## Crystals that contain indium and their elastic constant C12, volume per atom, density of states near the Fermi level and shear modulus

Below, the table shows the elastic constant C12, volume per atom, density of states near the Fermi level and shear modulus of 9 crystals that contain indium, as we calculate them with PBE in the unnamed code.

| crystal | structure | C12 (GPa) | volume per atom (Å³) | DOS within 0.2 eV of the Fermi level (states/eV per atom) | shear modulus (GPa) |
|---|---|---|---|---|---|
| TiNbInC | P-6m2 | 96 | 15.487 | 0.374 | 91.49 |
| InCu2Sb | P-6m2 | 72 | 19.359 | 0.318 | 30.67 |
| InAuSn2 | P-3m1 | 37 | 27.470 | 0.375 | 11.47 |
| InBSb2 | R3m | 33 | 26.754 | 0.213 | 21.31 |
| GaInSbP | R3m | 32 | 28.136 | 0.146 | 29.77 |
| Y2InSn5 | I4/mmm | 31 | 26.153 | 0.504 | 19.23 |
| InAuSb2 | P-4m2 | 31 | 33.276 | 0.530 | 6.60 |
| In4Cu | I4/mmm | 30 | 23.603 | 0.405 | 3.05 |
| In4Ag | I4/mmm | 29 | 25.026 | 0.396 | 3.84 |

Most crystals follow one pattern here: the higher the elastic constant C12, the higher the shear modulus. InAuSn2 does not follow this trend. Its elastic constant C12 is higher than that of GaInSbP (37 GPa against 32 GPa), but its shear modulus is lower (11.47 GPa against 29.77 GPa). Of all the crystals here, TiNbInC shows the highest shear modulus, at 91.49 GPa, while In4Cu shows the lowest shear modulus, at 3.05 GPa.